## Density, lattice parameter a and formation energy for a set of crystals of space group R-3m that contain tellurium

This table gives calculated values of density, lattice parameter a and formation energy for 12 crystals of space group R-3m that contain tellurium. The calculations were done with PBE in Quantum ESPRESSO 7.5. Bear in mind that the mean atomic mass needs no calculation of this kind, since it comes straight from the formula.

\begin{tabular}{lrrrr}
\hline
crystal & mean atomic mass (u) & density (g/cm³) & a (Å) & formation energy (eV/atom) \\
\hline
Bi4Te3 & 174.10 & 8.09 & 4.50 & -0.1733 \\
In2TeS & 97.32 & 6.02 & 4.24 & -0.3225 \\
Pb5TeS4 & 129.18 & 7.51 & 4.32 & -0.5153 \\
Cd7Te6Se & 116.53 & 6.91 & 4.28 & -0.2977 \\
MnCuTe2 & 93.42 & 6.97 & 3.96 & -0.0327 \\
AlInTe2 & 99.25 & 5.67 & 4.16 & -0.2995 \\
HgPbTe2 & 165.75 & 8.60 & 4.51 & -0.1764 \\
In2TeO & 93.31 & 7.04 & 3.97 & -0.3983 \\
Hg2TeS & 140.21 & 9.21 & 4.11 & 0.0439 \\
Hg4Te3Se & 158.02 & 9.43 & 4.27 & -0.0164 \\
LiSbTe2 & 95.97 & 5.54 & 4.34 & -0.4416 \\
Zn7Te6Se & 93.02 & 6.65 & 4.01 & -0.1942 \\
\hline
\end{tabular}

Of the crystals in the table, HgPbTe2 has the largest lattice parameter a, at 4.51 Å, and MnCuTe2 has the smallest, at 3.96 Å. There is a tendency here: the larger the lattice parameter a, the higher the mean atomic mass. It does not hold for every pair. Not every pair follows this. The mean atomic mass of LiSbTe2 (95.97 u) is lower than that of Hg2TeS (140.21 u), even though LiSbTe2 has a larger lattice parameter a, 4.34 Å against 4.11 Å. The lattice parameter a of Cd7Te6Se is 4.28 Å, very close to the 4.27 Å of Hg4Te3Se. Their mean atomic mass, on the other hand, is quite different, at 116.53 u and 158.02 u.